## Computed mean nearest-neighbour distance and band gap of crystals of two elements

For 14 crystals of two elements I ran PBE+D3 calculations in GPAW. The table gives the resulting mean nearest-neighbour distance and band gap. The mean atomic mass is not computed. I derived it from the formula.

\begin{tabular}{lrrrr}
\hline
crystal & structure & mean atomic mass (u) & mean nearest-neighbour distance (Å) & band gap (eV) \\
\hline
CdTe & rock salt & 120.00 & 3.018 & 0.00 \\
CdSe & NiAs type & 95.69 & 2.848 & 0.00 \\
BaGe & Cmcm & 104.98 & 3.040 & 0.00 \\
CeN & rock salt & 77.06 & 2.509 & 0.00 \\
LaTl3 & Cu3Au type & 188.01 & 3.411 & 0.00 \\
InTe & P6\_3/mmc & 121.21 & 2.819 & 0.22 \\
HgTe & P3\_121 & 164.09 & 2.758 & 0.24 \\
GaP & wurtzite & 50.35 & 2.384 & 1.33 \\
AuI & P4\_2/ncm & 161.94 & 2.658 & 1.34 \\
LaCl3 & Fm-3m & 61.31 & 3.074 & 2.47 \\
GeO2 & P6\_222 & 34.88 & 1.763 & 2.90 \\
ZnF2 & rutile & 34.46 & 2.038 & 3.46 \\
MgO & rock salt & 20.15 & 2.107 & 4.75 \\
NaCl & rock salt & 29.22 & 2.819 & 5.12 \\
\hline
\end{tabular}

The band gap hardly differs between GaP (1.33 eV) and AuI (1.34 eV). The mean atomic mass does: 50.35 u against 161.94 u. Crystals with a larger band gap mostly have a lower mean atomic mass. Compare AuI and CeN. The band gap of AuI is larger (1.34 eV against 0.00 eV), but its mean atomic mass, 161.94 u, is higher than that of CeN, 77.06 u. Averaged over the 3 crystals that contain tellurium, the band gap is 0.15 eV. For the others it is 1.94 eV.